**Crystals of three elements compared by elastic constant C13, bulk modulus and Poisson's ratio**

We calculated the elastic constant C13, bulk modulus and Poisson's ratio of 15 crystals of three elements with PET-OMAD-S, using UPET 0.3.1, and list them in the table.

<table>
<tr><th>crystal</th><th>structure</th><th>C13 (GPa)</th><th>bulk modulus (GPa)</th><th>Poisson's ratio</th></tr>
<tr><td>AlGa2Sb3</td><td>P3m1</td><td>24.57</td><td>48.4</td><td>0.263</td></tr>
<tr><td>Sc4AlN5</td><td>R-3m</td><td>93.80</td><td>208.6</td><td>0.203</td></tr>
<tr><td>KYS2</td><td>R-3m</td><td>24.09</td><td>44.1</td><td>0.231</td></tr>
<tr><td>TiTaC2</td><td>P4/mmm</td><td>100.05</td><td>270.7</td><td>0.239</td></tr>
<tr><td>TiRu6Mo</td><td>P4/mmm</td><td>218.53</td><td>272.2</td><td>0.308</td></tr>
<tr><td>YZr3B8</td><td>P6/mmm</td><td>113.67</td><td>210.8</td><td>0.148</td></tr>
<tr><td>B2SbAs</td><td>R3m</td><td>47.83</td><td>113.3</td><td>0.207</td></tr>
<tr><td>TaNbRu6</td><td>P4/mmm</td><td>226.52</td><td>279.6</td><td>0.310</td></tr>
<tr><td>Zn3HgSe4</td><td>P3m1</td><td>36.26</td><td>57.2</td><td>0.325</td></tr>
<tr><td>Al4InSb5</td><td>R3m</td><td>25.94</td><td>49.4</td><td>0.269</td></tr>
<tr><td>Zr4AlGe</td><td>P-6m2</td><td>46.78</td><td>106.8</td><td>0.279</td></tr>
<tr><td>ZrTaCu2</td><td>P-6m2</td><td>98.63</td><td>133.5</td><td>0.440</td></tr>
<tr><td>NbCu3S4</td><td>I-42m</td><td>83.45</td><td>91.9</td><td>0.415</td></tr>
<tr><td>ZrTaN2</td><td>P-6</td><td>140.29</td><td>256.7</td><td>0.253</td></tr>
<tr><td>TiTa2Ru3</td><td>P4/mmm</td><td>219.07</td><td>240.0</td><td>0.362</td></tr>
</table>

The bulk modulus ranges from 44.1 GPa for KYS2 up to 279.6 GPa for TaNbRu6. On the whole, the bulk modulus is higher where the elastic constant C13 is higher, although the rule is not strict. TiTa2Ru3 and TiTaC2 provide a counterexample. The elastic constant C13 of TiTa2Ru3 is higher (219.07 GPa against 100.05 GPa), but the bulk modulus of TiTa2Ru3 is lower (240.0 GPa against 270.7 GPa).